Crystals of space group Fm-3m that contain nitrogen compared by formation energy and lattice parameter a

Calculated values of formation energy and lattice parameter a for 9 crystals of space group Fm-3m that contain nitrogen are collected in the table. The calculations used PBE in Quantum ESPRESSO.

| crystal | formation energy (eV/atom) | a (Å) |
|---|---|---|
| Cr6Cu2CN | 0.07 | 7.6012 |
| Fe8CN | 0.02 | 7.5864 |
| Mn6CoIrN2 | -0.13 | 7.5153 |
| Mn6FeIrN2 | -0.14 | 7.4794 |
| Mn6NiIrN2 | -0.16 | 7.7244 |
| La6AlInN2 | -0.82 | 10.2432 |
| Sr6BiSbN2 | -0.91 | 10.4527 |
| Ca6Sb2AsN | -1.03 | 10.3180 |
| Li6Br3N | -1.10 | 9.0098 |

Looking at the lattice parameter a alone, the range runs from 7.4794 Å for Mn6FeIrN2 to 10.4527 Å for Sr6BiSbN2. As a rule, a larger lattice parameter a goes with a lower formation energy in this table.

Against the trend, the formation energy of Cr6Cu2CN (0.07 eV/atom) is higher than that of Mn6FeIrN2 (-0.14 eV/atom), even though the lattice parameter a of Cr6Cu2CN is larger, 7.6012 Å against 7.4794 Å. On average, the lattice parameter a is 7.5730 Å for the 3 crystals that contain iridium and 9.2019 Å for the others.